### Computed density of states near the Fermi level and change in volume per atom of point defects in crystals that contain copper

The following 15 point defects in crystals that contain copper were calculated with PBE. The program was VASP. The table shows their density of states near the Fermi level and change in volume per atom.

| crystal | crystal structure | defect | DOS within 0.4 eV of the Fermi level (states/eV per atom) | change in volume (%) |
|---|---|---|---|---|
| CuAg2Sn | P2_1/m | 12.5% Pb, −1.2% biaxial strain in the (001) plane | 0.3 | 6.57 |
| Hf2CuSb3 | P-4m2 | Pb-doped, cell of 24 atoms | 0.5 | 2.87 |
| Cu4SnN4 | P-43m | S-doped, cell of 36 atoms | 0.7 | 2.56 |
| Al4CuRh | I422 | Sn-doped, cell of 24 atoms | 0.4 | 2.15 |
| Cu | fcc | Au-doped, cell of 27 atoms | 0.3 | 2.08 |
| Al4CuPt | I422 | In-doped, cell of 24 atoms | 0.4 | 1.98 |
| TiAl4Cu | I-4m2 | Ag-doped, cell of 24 atoms | 0.5 | 1.87 |
| CuS | P6_3/mmc | 16.7% As | 0.4 | 1.63 |
| CoNiCu | P3m1 | 11.1% Fe | 1.1 | 0.40 |
| Al2NiCu | P4/mmm | 6.25% Ga | 0.2 | 0.14 |
| Ti2Al3Cu | Cm | 5.56% Zn | 0.7 | −0.15 |
| MgZrCu2C2 | P4/mmm | 12.5% N | 0.5 | −0.77 |
| Al8CoCuRu2 | P4/mmm | Fe-doped, cell of 48 atoms | 0.4 | −0.81 |
| Al2Cu | antifluorite | 25% Co | 0.4 | −1.31 |
| Al8Cu6IrRu | Cmmm | 16.7% Ni | 0.2 | −1.51 |

At the top of the range lies CuAg2Sn with 12.5% Pb, with a change in volume per atom of 6.57 %. At the bottom lies Al8Cu6IrRu with 16.7% Ni, with −1.51 %. No clear connection between the change in volume per atom and the density of states near the Fermi level can be seen here.